## Defect formation energy, gap between filled and empty levels and outward shift of the neighbours of point defects in crystals that contain magnesium

Here are 19 point defects in crystals that contain magnesium. The columns show defect formation energy, gap between filled and empty levels and outward shift of the neighbours. These are calculated values. The method is PBE, and the program is the unnamed code.

```
crystal,crystal structure,defect,defect formation energy (eV),gap between filled and empty levels (eV),mean outward shift of neighbours (Å)
MgZn5S6,Cm,"S vacancy (site 4 of 6), cell of 35 atoms",3.64,2.133,-0.208
Mg2SiO4,spinel,"O vacancy, cell of 55 atoms",6.17,3.016,-0.082
MgZnCdTe3,P3m1,"Zn-on-Cd antisite, cell of 24 atoms",0.00,0.995,-0.136
Li2MgMn3O8,R-3m,"Mg-on-Mn antisite, cell of 56 atoms",1.04,0.000,0.143
MgTi2GeO6,R3,"O vacancy (3-fold site), cell of 39 atoms",4.99,0.545,0.128
Mg3AlGaO6,R3m,"O vacancy (site 3 of 6), cell of 43 atoms",5.67,1.314,-0.054
Mg2ZnCdO4,Cm,"O vacancy (site 2 of 8), cell of 31 atoms",3.71,1.045,-0.026
MgZn4CdO6,Cm,"Cd-on-Zn antisite (site 2 of 4), cell of 36 atoms",0.95,0.749,0.177
MgGeO3,C2/m,"O vacancy (site 3 of 3), cell of 29 atoms",3.35,2.376,-0.264
MgZn3O4,Pm-3m,"Mg-on-Zn antisite, cell of 32 atoms",-2.84,1.182,-0.024
MgCo2O4,spinel,"O vacancy, cell of 27 atoms",3.60,0.721,-0.073
MgZnO2,Cm,"O vacancy (site 2 of 8), cell of 31 atoms",5.26,1.311,-0.070
MgCdSe2,R3m,"Cd-on-Mg antisite, cell of 28 atoms",1.25,1.191,0.072
Mg3ZnO4,Cmmm,"O vacancy (next to 4 Mg and 2 Zn), cell of 31 atoms",5.31,2.269,-0.045
MgCd4Te4S,Cm,"Cd vacancy (site 4 of 4), cell of 29 atoms",2.73,0.000,-0.254
Mg2Zn5O7,R3m,"O vacancy (site 6 of 7), cell of 41 atoms",4.20,0.663,-0.120
Mg2Al3InO8,Cm,"O vacancy (site 6 of 8), cell of 55 atoms",4.91,1.720,0.040
MgCdSn2O6,R3,"Cd-on-Mg antisite, cell of 40 atoms",3.48,1.532,0.109
Mg3Zn5O8,Cm,"Mg-on-Zn antisite (site 2 of 4), cell of 32 atoms",-2.40,1.692,-0.015
```

Sort the crystals by gap between filled and empty levels. The outward shift of the neighbours then shows no clear order. Each defect is neutral. The energies assume that atoms go to or come from the pure elements.